This table holds electron affinity, band gap and surface energy of 8 films with (001) faces that contain sulfur, all worked out by calculation in GPAW 26.7.0 with PBE.

```
crystal,crystal structure,film,electron affinity (eV),band gap (eV),surface energy (J/m²)
BaZrS3(001),Pnma,3.5 Å,4.102,0.694,0.78
ZnS2(001),Pa-3,9.0 Å,3.851,1.312,0.21
KSbS2(001),C2/c,5.9 Å,3.381,1.527,0.12
ZrSO(001),P2_13,11.5 Å,2.910,1.962,1.31
SnS2(001),Fd-3m,13.2 Å,5.162,0.833,0.30
Co2SbAsS2(001),P2_1,11.5 Å,4.559,0.238,0.86
Na2SO4(001),Fddd,6.2 Å,2.384,4.602,0.29
Ag2SO4(001),Fddd,9.2 Å,4.902,1.475,0.30
```

Crystals with a larger band gap mostly have a smaller electron affinity. SnS2(001) and Co2SbAsS2(001) are an exception. The band gap of SnS2(001), 0.833 eV, exceeds that of Co2SbAsS2(001), 0.238 eV, yet the electron affinity of SnS2(001) is larger: 5.162 eV against 4.559 eV. Mean band gap: 2.680 eV for the 3 crystals that contain oxygen, 0.921 eV for the rest.